**Calculated values of density and elastic constant C11 across crystals that contain cobalt**

The table below lists the calculated density and elastic constant C11 of 10 crystals that contain cobalt. All values were obtained with MEAM in LAMMPS 22 Jul 2025.

| crystal | structure | density (g/cm³) | C11 (GPa) |
|---|---|---|---|
| FeCo6Ni7 | P4/mmm | 8.7 | 102 |
| Co2Cu | I4/mcm | 8.0 | 144 |
| CoCu | P4/nmm | 8.8 | 200 |
| Al5Co4Ni | P4/m | 6.1 | 267 |
| MnCoNi6 | R-3m | 8.7 | 292 |
| CoCu | WC type | 8.8 | 297 |
| FeCoNi2 | R3m | 8.5 | 300 |
| CoCu | R-3m | 8.8 | 302 |
| MnCo3Ni | R3m | 8.6 | 305 |
| FeCoNi | I4mm | 8.5 | 346 |

The data give no clear sign that the density depends on the elastic constant C11 in this set. The highest elastic constant C11 in the table belongs to FeCoNi (346 GPa), and the lowest belongs to FeCo6Ni7 (102 GPa).